**Table of c-axis thermal expansion coefficient at 300 K and basal-plane lattice thermal conductivity at 300 K for crystals of three elements**

We list 15 crystals of three elements in the table below. Each row shows the c-axis thermal expansion coefficient at 300 K and basal-plane lattice thermal conductivity at 300 K of one crystal. These values were computed with PBEsol in VASP.

| crystal | c-axis thermal expansion coefficient at 300 K (×10⁻⁶/K) | basal-plane lattice thermal conductivity at 300 K (W/(m K)) |
|---|---|---|
| Al3SbP2 (P3m1) | 2.6 | 31.28 |
| K4ZnAs2 (R-3m) | 11.9 | 1.16 |
| MgSiO3 (R-3) | 8.4 | 26.20 |
| K2PdC2 (P-3m1) | -8.9 | 1.86 |
| RbLiSe (P4/nmm) | 26.2 | 2.35 |
| KLiSe (P4/nmm) | 25.5 | 4.19 |
| BaMg2Bi2 (P-3m1) | 18.2 | 5.55 |
| Rb2PdC2 (P-3m1) | -8.7 | 1.67 |
| K4ZnP2 (R-3m) | 10.9 | 1.37 |
| KLiTe (P4/nmm) | 27.3 | 2.64 |
| NaZnP (P4/nmm) | 21.8 | 3.78 |
| Sr2PI (R-3m) | 24.2 | 2.08 |
| KSnAs (P6_3mc) | 31.1 | 3.19 |
| SrClF (P4/nmm) | 13.4 | 3.62 |
| Al2InN3 (P3m1) | 2.6 | 98.77 |

The basal-plane lattice thermal conductivity at 300 K ranges from 1.16 W/(m K) for K4ZnAs2 to 98.77 W/(m K) for Al2InN3. In this table, the c-axis thermal expansion coefficient at 300 K and the basal-plane lattice thermal conductivity at 300 K show no clear relation.